## Computed values of formation energy and mean nearest-neighbour distance, crystals of space group Pmm2

This table holds the calculated formation energy and mean nearest-neighbour distance of 7 crystals of space group Pmm2. The calculations were done in CP2K at the optB88-vdW level.

```
crystal	formation energy (eV/atom)	mean nearest-neighbour distance (Å)
V2WMoS8	-1.112	2.3770
ReMo3S8	-0.968	2.4110
TaW2MoSe8	-0.634	2.5749
ReMo3Se8	-0.513	2.5476
ZrHfMo2Si4	-0.240	2.6089
TaW2MoTe8	-0.159	2.7795
NbW3Te8	-0.149	2.7760
```

In most cases, the crystal with the higher formation energy also has the larger mean nearest-neighbour distance. ReMo3Se8 and TaW2MoSe8 go against this tendency. With a formation energy of -0.513 eV/atom, ReMo3Se8 is above TaW2MoSe8 (-0.634 eV/atom), while the mean nearest-neighbour distance of ReMo3Se8, 2.5476 Å, is smaller than that of TaW2MoSe8, 2.5749 Å. The largest mean nearest-neighbour distance in the table belongs to TaW2MoTe8, with 2.7795 Å, and the smallest to V2WMoS8, with 2.3770 Å.